Crystals of space group Fm-3m: band gap and electronic permittivity

Each row gives band gap and electronic permittivity for one of 7 crystals of space group Fm-3m. The numbers were calculated with PBE, using VASP.

```
crystal	band gap (eV)	electronic relative permittivity
K2SiF6	7.20	1.9
Rb2SiF6	6.98	1.9
K2NaAlF6	6.85	2.0
Sr2TaAlO6	3.60	4.3
Rb2CaZnBr6	2.58	3.3
Cs2AgBiCl6	1.84	4.0
Cs2PdCl6	1.44	3.1
```

In this table, the electronic permittivity tends to drop as the band gap rises. Compare Sr2TaAlO6 (band gap 3.60 eV, electronic permittivity 4.3) with Cs2PdCl6 (band gap 1.44 eV, electronic permittivity 3.1). Here the crystal with the larger band gap has the higher electronic permittivity. The 3 crystals that contain fluorine have a mean band gap of 7.01 eV. The others average 2.37 eV. Measured band gaps are usually larger than those from PBE.